Point defects in crystals that contain aluminium: outward shift of the neighbours, maximum gap near the Fermi level and maximum shift of a host atom

All values in the table were calculated with r2SCAN using VASP. They cover the outward shift of the neighbours, maximum gap near the Fermi level and maximum shift of a host atom of 9 point defects in crystals that contain aluminium.

| crystal | crystal structure | defect | mean outward shift of neighbours (Å) | max. gap near the Fermi level (eV) | max. shift of a host atom (Å) |
|---|---|---|---|---|---|
| LaScAl2O6 | Imm2 | Sc vacancy, cell of 39 atoms | 0.24 | 3.865 | 0.33 |
| GaAlN2 | P3m1 | Al vacancy (site 1 of 2), cell of 31 atoms | 0.22 | 1.323 | 0.23 |
| Al6PN5 | Cm | Al vacancy (site 2 of 6), cell of 35 atoms | 0.21 | 1.016 | 0.55 |
| AlIn5N6 | P3m1 | In vacancy (site 2 of 5), cell of 35 atoms | 0.20 | 0.216 | 0.22 |
| Sc7AlN8 | P2/m | N vacancy (site 1 of 4), cell of 31 atoms | 0.06 | 0.351 | 0.07 |
| Al2GaB3N6 | P31m | Ga-on-Al antisite, cell of 36 atoms | 0.04 | 4.520 | 0.06 |
| ScAl2InN4 | P3m1 | N vacancy (next to 3 Al and 1 Sc), cell of 31 atoms | 0.02 | 1.220 | 0.12 |
| AlGa4Sb5 | Imm2 | Al-on-Ga antisite (site 2 of 2), cell of 30 atoms | 0.01 | 0.745 | 0.01 |
| Al3B5N8 | Cm | B-on-Al antisite (site 2 of 3), cell of 32 atoms | -0.15 | 3.452 | 0.16 |

The outward shift of the neighbours follows the maximum shift of a host atom in most cases: a larger maximum shift of a host atom, a larger outward shift of the neighbours. The trend does not hold for the B-on-Al antisite in Al3B5N8 compared with the Ga-on-Al antisite in Al2GaB3N6. With a maximum shift of a host atom of 0.16 Å against 0.06 Å, the B-on-Al antisite in Al3B5N8 still has the smaller outward shift of the neighbours, -0.15 Å against 0.04 Å. In the table, the Al-on-Ga antisite in AlGa4Sb5 has the smallest maximum shift of a host atom, 0.01 Å, and the Al vacancy in Al6PN5 the largest, 0.55 Å. The mean maximum shift of a host atom is 0.10 Å for the 3 crystals that contain gallium and 0.24 Å for all others.